This page collects 11 germanium vacancies together with their outward shift of the neighbours, defect formation energy and maximum shift of a host atom, which we calculated with MACE-MPA-0 using MACE 0.3.16.

```
crystal    crystal structure                                       defect  mean outward shift of neighbours (Å)  defect formation energy (eV)  max. shift of a host atom (Å)
Si3Ge2C                 P3m1   Ge vacancy (site 1 of 2), cell of 23 atoms                                -0.427                          0.67                           0.51
Si2GeC                   R3m                 Ge vacancy, cell of 27 atoms                                -0.313                         -1.35                           0.47
ZnCu2GeS4              I-42m                 Ge vacancy, cell of 31 atoms                                -0.114                          2.85                           0.22
Cr3Ge                  Pm-3n                 Ge vacancy, cell of 31 atoms                                -0.094                          2.73                           0.09
Hf2Ge                 I4/mcm                 Ge vacancy, cell of 23 atoms                                -0.026                          1.04                           0.07
MoGe2                   Pnma  Ge vacancy (10-fold site), cell of 23 atoms                                -0.004                          1.79                           0.16
Ge5SnN8                   Pm   Ge vacancy (site 1 of 5), cell of 27 atoms                                 0.001                          8.18                           0.27
SiGeO4                Pmn2_1                 Ge vacancy, cell of 47 atoms                                 0.054                          9.95                           0.13
Ge2SiN4                I-42d                 Ge vacancy, cell of 27 atoms                                 0.135                          7.11                           0.71
Ge3N4                  Fd-3m   Ge vacancy (6-fold site), cell of 27 atoms                                 0.161                          6.32                           0.19
MgGeO3                   R-3                 Ge vacancy, cell of 39 atoms                                 0.215                         10.82                           0.26
```

The highest defect formation energy in the table belongs to the Ge vacancy in MgGeO3 (10.82 eV), and the lowest to the Ge vacancy in Si2GeC (-1.35 eV). Sorting the table by outward shift of the neighbours shows the defect formation energy mostly rising with it, so crystals with a larger outward shift of the neighbours usually have a higher defect formation energy. The tendency does not hold for the Ge vacancy in Hf2Ge and the Ge vacancy in ZnCu2GeS4. Although the outward shift of the neighbours of the Ge vacancy in Hf2Ge is larger (-0.026 Å against -0.114 Å), its defect formation energy is lower than that of the Ge vacancy in ZnCu2GeS4 (1.04 eV against 2.85 eV). Averaged over the 3 crystals that contain nitrogen, the defect formation energy is 7.20 eV, compared with 3.56 eV for the rest. These energies describe neutral defects, where atoms are exchanged with the pure elements.